Calculations with PBE in the unnamed code gave the band gap and ionisation energy shown here for 6 films with (010) faces.

| crystal | crystal structure | film | band gap (eV) | ionisation energy (eV) |
|---|---|---|---|---|
| Al2GaAs2P(010) | Cm | 8.0 Å | 1.218 | 5.36 |
| SiGe(010) | Amm2 | 13.9 Å, H-capped | 0.861 | 4.41 |
| Ag2S(010) | Cmcm | 3.7 Å | 2.161 | 5.79 |
| MgCd4Te4S(010) | Cm | 4.6 Å | 2.136 | 5.63 |
| Na3ScCl6(010) | P2_1/c | 10.8 Å | 3.376 | 7.06 |
| AlGaIn3Sb3N2(010) | Cm | 8.0 Å | 0.365 | 4.61 |

The largest band gap in the table belongs to Na3ScCl6(010) (3.376 eV), the smallest band gap to AlGaIn3Sb3N2(010) (0.365 eV). Where the band gap is larger, the ionisation energy is mostly higher as well. Against the trend, SiGe(010), although its band gap (0.861 eV) is larger than that of AlGaIn3Sb3N2(010) (0.365 eV), has an ionisation energy of 4.41 eV, which is lower than the 4.61 eV of AlGaIn3Sb3N2(010).